We look at the volume per atom and density of 11 crystals that contain cadmium. The numbers are calculated, not measured. The method is PET-OMAD-S+D3(BJ), and the program is UPET 0.3.1. Note the difference in origin: the mean atomic mass is set by the formula, while the other values are calculated.

```
crystal           structure  volume per atom (Å³)  density (g/cm³)  mean atomic mass (u)
CdSnTe2               P-4m2                38.045             5.31                 121.6
Cd4HgTe5                I-4                33.043             6.47                 128.8
CdSiBi2               I-42d                31.738             7.30                 139.6
Cd5Te3Se2             I-4m2                30.597             5.99                 110.3
Cd2TeSe               P-4m2                30.028             5.96                 107.8
Cd4TeSe2S              Pmm2                27.733             5.74                  95.9
Cd5Se2S3                R3m                25.266             5.36                  81.6
MgCdS2                I-42d                22.893             3.64                  50.2
CdZnS2                  R3m                21.256             4.72                  60.5
CsCdF3     cubic perovskite                17.391             5.77                  60.5
CdMoTeO6            P-42_1m                13.470             5.92                  48.0
```

A larger volume per atom usually means a higher mean atomic mass in this table. The link is a tendency, not an exact one. One exception is CdSnTe2 against CdSiBi2. CdSnTe2 has the larger volume per atom (38.045 Å³ against 31.738 Å³). Yet its mean atomic mass is lower: 121.6 u against 139.6 u. The volume per atom is largest for CdSnTe2 (38.045 Å³). It is smallest for CdMoTeO6 (13.470 Å³).